Computed mean nearest-neighbour distance, density and effective electron mass of crystals of space group Amm2

The following table collects the calculated mean nearest-neighbour distance, density and effective electron mass of 7 crystals of space group Amm2. The calculations were carried out in VASP 6.6.1 at the r2SCAN level.

| crystal | mean nearest-neighbour distance (Å) | density (g/cm³) | electron mass (mₑ) |
|---|---|---|---|
| Ga3InAs4 | 2.4764 | 5.36 | 0.033 |
| Al2Ga2SbAs3 | 2.4833 | 4.60 | 0.087 |
| AlGaIn2AsP3 | 2.4375 | 4.36 | 0.125 |
| ZrHfGe2O8 | 1.9272 | 7.04 | 0.299 |
| Al3InAs4 | 2.4756 | 4.26 | 0.310 |
| Zr2HfGeO8 | 1.9569 | 7.08 | 0.636 |
| Ba3Ti2SnO9 | 2.1100 | 6.34 | 0.859 |

The density and the mean nearest-neighbour distance tend to move in opposite directions across the table. An exception is Ga3InAs4 compared with AlGaIn2AsP3. Although Ga3InAs4 has the higher density, 5.36 g/cm³ against 4.36 g/cm³, its mean nearest-neighbour distance of 2.4764 Å is larger than the 2.4375 Å of AlGaIn2AsP3. The highest density in the table belongs to Zr2HfGeO8, with 7.08 g/cm³, and the lowest to Al3InAs4, with 4.26 g/cm³. A mean density of 6.82 g/cm³ is found for the 3 crystals that contain oxygen, and one of 4.64 g/cm³ for the rest. Whether each of these crystals can be synthesized is not decided by such calculations, and some are known only as computed structures.